Table of Debye temperature and mean nearest-neighbour distance for crystals that contain antimony

Calculations with r2SCAN, carried out in the unnamed code, yielded the Debye temperature and mean nearest-neighbour distance of the 12 crystals that contain antimony shown in the table.

```
crystal          structure  elastic Debye temperature (K)  mean nearest-neighbour distance (Å)
AlB2SbP2              P3m1                          588.2                                2.130
Al2B4Sb2AsP3            Cm                          559.1                                2.128
YCd4SbO4            P4/mmm                          283.4                                2.319
BaNa4SrCd2Sb4           Pm                          192.4                                3.119
In4GeSb2Se           I-42m                          207.8                                2.699
BaSr2CaSb2O           I4mm                          238.3                                2.825
InAuSb2              P-4m2                          113.1                                2.713
Sc2PdPtSb2           P-4m2                          310.4                                2.742
Ga2SbP              Pmc2_1                          336.0                                2.440
AlSb           zinc blende                          298.1                                2.675
AlGa2In3Sb6           C222                          234.8                                2.718
Ga6Sb3AsP2            Pmm2                          323.4                                2.501
```

Among the crystals listed, BaNa4SrCd2Sb4 has the largest mean nearest-neighbour distance, at 3.119 Å, and Al2B4Sb2AsP3 the smallest, at 2.128 Å. As a rule, crystals whose mean nearest-neighbour distance is larger have a lower Debye temperature. The tendency is not followed by BaSr2CaSb2O and InAuSb2. Although the mean nearest-neighbour distance of BaSr2CaSb2O is larger (2.825 Å against 2.713 Å), its Debye temperature is higher than that of InAuSb2 (238.3 K against 113.1 K). Likewise, Sc2PdPtSb2 is found to have a larger mean nearest-neighbour distance than In4GeSb2Se, 2.742 Å as opposed to 2.699 Å, while its Debye temperature is nevertheless higher, with 310.4 K for Sc2PdPtSb2 and 207.8 K for In4GeSb2Se. InAuSb2 and Sc2PdPtSb2 are nearly alike in mean nearest-neighbour distance (2.713 Å and 2.742 Å) yet differ clearly in Debye temperature (113.1 K and 310.4 K).